Calculations with PBEsol, run in VASP 6.6.1, supply the volume per atom and density of the 10 crystals of the Cu3Au type in the table. The calculations play no part in the mean atomic mass, which the formula already gives.

```
crystal  volume per atom (Å³)  mean atomic mass (u)  density (g/cm³)
K3Ag                     45.0                 56.29              2.1
Sr3Zn                    38.7                 82.06              3.5
YbAl3                    18.3                 63.50              5.8
HfSi3                    15.2                 65.69              7.2
MnSn3                    20.7                102.77              8.2
La3Pb                    30.7                155.98              8.4
ScRu3                    14.6                 87.04              9.9
Cu3Pt                    12.3                 96.43             13.0
AlPt3                    14.5                153.06             17.5
Pt3Bi                    17.4                198.56             18.9
```

The volume per atom ranges from 12.3 Å³ for Cu3Pt to 45.0 Å³ for K3Ag. On the whole, the density falls as the volume per atom rises: where the volume per atom is larger, the density is mostly lower.

One exception involves La3Pb and YbAl3. Although La3Pb has the larger volume per atom, with 30.7 Å³ against 18.3 Å³, its density of 8.4 g/cm³ is higher than that of YbAl3, 5.8 g/cm³. La3Pb has more volume per atom than YbAl3 and is still the denser crystal. Its atoms are heavier on average, at 155.98 u compared with 63.50 u, and this accounts for the difference. With almost equal volume per atom (14.6 Å³ for ScRu3, 14.5 Å³ for AlPt3), the two crystals still reach quite different values of density, 9.9 g/cm³ and 17.5 g/cm³.